Defect formation energy, outward shift of the neighbours and maximum shift of a host atom of point defects in crystals that contain aluminium from calculation

Here you find 11 point defects in crystals that contain aluminium with their defect formation energy, outward shift of the neighbours and maximum shift of a host atom, each calculated with PBE in Quantum ESPRESSO.

```
crystal    crystal structure                                                                      defect  defect formation energy (eV)  mean outward shift of neighbours (Å)  max. shift of a host atom (Å)
Sc2AlN3                P-3m1                                  Sc vacancy (site 3 of 3), cell of 47 atoms                         9.266                                 0.112                            0.1
Ba2NbAlO6             P4/mmm                                  O vacancy (next to 2 Nb), cell of 29 atoms                         5.530                                 0.081                            0.1
AlIn3P4                 Pmm2                                                Al vacancy, cell of 31 atoms                         4.885                                -0.036                            0.1
AlInP2                   R3m                                                In vacancy, cell of 27 atoms                         3.908                                -0.243                            0.4
AlAs             zinc blende                                                As vacancy, cell of 53 atoms                         3.866                                -0.196                            0.2
YScAlN3                 P3m1                          N vacancy (next to 3 Al and 3 Y), cell of 23 atoms                         3.069                                 0.066                            0.1
AlGaIn2N4              I-42m                                                 N vacancy, cell of 31 atoms                         2.304                                -0.005                            0.2
AlInAs2                P-4m2  As-on-Al antisite, +2% biaxial strain in the (001) plane, cell of 32 atoms                         1.954                                 0.132                            0.1
InAlN2                  P3m1                         N vacancy (next to 1 Al and 3 In), cell of 35 atoms                         1.655                                -0.060                            0.2
YAl2N3                 P-3m1                                          Y-on-Al antisite, cell of 24 atoms                         0.211                                 0.128                            0.2
Sc2AlGaO6                 R3                                         Sc-on-Ga antisite, cell of 40 atoms                        -4.207                                 0.061                            0.1
```

The defect formation energy ranges from -4.207 eV for the Sc-on-Ga antisite in Sc2AlGaO6 up to 9.266 eV for the Sc vacancy in Sc2AlN3. This set of crystals shows no clear link between defect formation energy and maximum shift of a host atom. Compare the In vacancy in AlInP2 with the As vacancy in AlAs. Their defect formation energies almost match, at 3.908 eV and 3.866 eV, while their maximum shifts of a host atom differ clearly, at 0.4 Å and 0.2 Å. For the defect energies, we use neutral defects and exchange atoms with the pure elements.